The table holds 8 crystals of space group P2/c. It lists their minimum direct gaps. VASP was used to compute these with HSE06. Before these calculations, the structures had been relaxed with PBEsol. The column for mean atomic mass needs no calculation. It follows directly from the formula.

```
crystal,minimum direct gap (eV),mean atomic mass (u)
YScAlN3,1.423,33.81
ZnWO4,4.355,52.20
YNbO4,5.313,40.97
TaAlO4,5.458,45.32
ScTaO4,5.761,48.32
NbInO4,4.887,45.29
YTaO4,6.021,55.64
LaTaO4,5.773,63.98
```

YTaO4 has the largest minimum direct gap in the table, at 6.021 eV. YScAlN3 has the smallest, at 1.423 eV. The minimum direct gap mostly grows with the mean atomic mass. A few crystals may break this pattern. ZnWO4 and YNbO4 go against this tendency. ZnWO4 has the higher mean atomic mass, 52.20 u against 40.97 u. Yet its minimum direct gap is smaller, 4.355 eV against 5.313 eV.